The table lists electron affinity, band gap and ionisation energy for 12 films with (10-10) faces, all calculated with PBE in GPAW 26.7.0. Before these runs the structures were relaxed with a different method, PBEsol.

```json
[
  {"crystal": "InAs(10-10)", "crystal structure": "wurtzite", "film": "14.9 Å", "electron affinity (eV)": 4.378, "band gap (eV)": 0.449, "ionisation energy (eV)": 4.83},
  {"crystal": "NaSnSb(10-10)", "crystal structure": "P6_3mc", "film": "3.7 Å", "electron affinity (eV)": 3.940, "band gap (eV)": 0.574, "ionisation energy (eV)": 4.51},
  {"crystal": "BaNaP(10-10)", "crystal structure": "P-62m", "film": "13.6 Å", "electron affinity (eV)": 1.776, "band gap (eV)": 0.596, "ionisation energy (eV)": 2.37},
  {"crystal": "InN(10-10)", "crystal structure": "wurtzite", "film": "6.1 Å", "electron affinity (eV)": 4.514, "band gap (eV)": 0.614, "ionisation energy (eV)": 5.13},
  {"crystal": "Ga2SbP(10-10)", "crystal structure": "–", "film": "8 Å, P at the surface", "electron affinity (eV)": 4.613, "band gap (eV)": 0.689, "ionisation energy (eV)": 5.30},
  {"crystal": "Al3In3SbAs3P2(10-10)", "crystal structure": "P31m", "film": "18.6 Å", "electron affinity (eV)": 3.727, "band gap (eV)": 1.072, "ionisation energy (eV)": 4.80},
  {"crystal": "GaP(10-10)", "crystal structure": "wurtzite", "film": "13.3 Å", "electron affinity (eV)": 3.866, "band gap (eV)": 1.360, "ionisation energy (eV)": 5.23},
  {"crystal": "Zn2CdSe3(10-10)", "crystal structure": "P6_3mc", "film": "7.1 Å", "electron affinity (eV)": 3.980, "band gap (eV)": 1.585, "ionisation energy (eV)": 5.56},
  {"crystal": "K2HfSb2S6(10-10)", "crystal structure": "P-3", "film": "17.6 Å", "electron affinity (eV)": 2.424, "band gap (eV)": 1.631, "ionisation energy (eV)": 4.05},
  {"crystal": "ScGa2InO6(10-10)", "crystal structure": "P-3m1", "film": "8.6 Å", "electron affinity (eV)": 4.537, "band gap (eV)": 1.881, "ionisation energy (eV)": 6.42},
  {"crystal": "ZnTe(10-10)", "crystal structure": "–", "film": "7 Å, Te at the surface", "electron affinity (eV)": 3.242, "band gap (eV)": 1.914, "ionisation energy (eV)": 5.16},
  {"crystal": "SiC(10-10)", "crystal structure": "P6_3mc", "film": "8.0 Å, H-capped", "electron affinity (eV)": 2.290, "band gap (eV)": 2.747, "ionisation energy (eV)": 5.04}
]
```

There is a general tendency here for a higher ionisation energy to go with a larger electron affinity. Against the trend, GaP(10-10) has an electron affinity of 3.866 eV, smaller than the 4.378 eV of InAs(10-10), even though its ionisation energy of 5.23 eV is higher than the 4.83 eV of InAs(10-10).